### Calculated minimum direct gaps of crystals of three elements

We calculated the minimum direct gaps of 12 crystals of three elements with HSE06@PBE in GPAW. The results are collected in the table. The geometries were taken from an earlier relaxation with rev-vdW-DF2. Only the chemical formula is needed for the mean atomic mass, so it is not a result of the calculations.

```
crystal	structure	mean atomic mass (u)	minimum direct gap (eV)
As3H5O10	P-1	21.7	5.11
CdSnBr4	C2/m	91.8	3.56
Tl2NCl	Pmn2_1	114.6	1.44
MgPbS2	R3m	73.9	2.38
Sn7PbO8	Cm	72.9	2.08
AlB3P4	Pmm2	22.9	1.72
CdSn5O6	P4mm	66.8	1.72
Ga4TeSe3	P6_3mc	80.4	1.09
ZnSiF6	P4/mmm	25.9	5.41
BaPbO2	Pma2	94.1	2.55
InAlN2	P3m1	42.5	1.58
SnPbBr4	C2/m	107.6	2.94
```

In this set, Ga4TeSe3 has the smallest minimum direct gap, 1.09 eV, and ZnSiF6 the largest, 5.41 eV. Within this set, knowing the minimum direct gap of a crystal says little about its mean atomic mass.